The table below lists the distance to the site's neighbours and change in volume per atom of 7 point defects in crystals that contain indium. All values were calculated with rVV10 using the unnamed code.

```
crystal    crystal structure                      defect  mean distance to neighbours (Å)  change in volume (%)
InSbTe2S                 R3m  Br-doped, cell of 35 atoms                            3.157                   2.2
InCl                    Cmcm                    12.5% Cd                            3.005                  -3.0
ScInTe3               Cmc2_1  Bi-doped, cell of 30 atoms                            2.987                  -0.5
Ga3InTeS3               P3m1  Pb-doped, cell of 32 atoms                            2.982                   2.6
InSbS                   C2/m  Te-doped, cell of 36 atoms                            2.917                   1.7
Zn3In2Te6               P3m1  Ge-doped, cell of 33 atoms                            2.868                  -0.5
InSe                P6_3/mmc  Hg-doped, cell of 32 atoms                            2.761                  -0.6
```

When the entries are compared, no systematic connection is found between the distance to the site's neighbours and the change in volume per atom. Among the crystals listed, Br-doped InSbTe2S has the largest distance to the site's neighbours, at 3.157 Å, whereas the smallest distance to the site's neighbours, 2.761 Å, belongs to Hg-doped InSe.